Calculated band gap, volume per atom and density for crystals of space group R-3 that contain oxygen

For 11 crystals of space group R-3 that contain oxygen, we compute the band gap, volume per atom and density with PBEsol, using Quantum ESPRESSO 7.5, and collect the results in the table below.

| crystal | band gap (eV) | volume per atom (Å³) | density (g/cm³) |
|---|---|---|---|
| Ca3WO6 | 3.396 | 13.7 | 4.850 |
| AgNbO3 | 2.214 | 13.2 | 6.267 |
| ZrAg2WO6 | 1.360 | 12.2 | 7.989 |
| LiTa2AgO6 | 1.907 | 11.4 | 8.372 |
| La2AlGaO6 | 4.307 | 11.3 | 6.940 |
| YAlO3 | 4.779 | 11.2 | 4.875 |
| ZrNiO3 | 0.924 | 11.1 | 5.916 |
| LiTi8O13 | 0.000 | 10.7 | 4.212 |
| Nb3RuO8 | 0.000 | 10.3 | 6.820 |
| Ir3WO8 | 0.000 | 9.8 | 12.583 |
| VCuO3 | 0.643 | 9.7 | 5.558 |

The band gap and the volume per atom mostly rise together: a larger band gap usually comes with a larger volume per atom. YAlO3 does not follow this trend. Its band gap is larger than that of AgNbO3 (4.779 eV against 2.214 eV), but its volume per atom is smaller (11.2 Å³ against 13.2 Å³).

With PBEsol, calculated band gaps usually fall below the measured ones.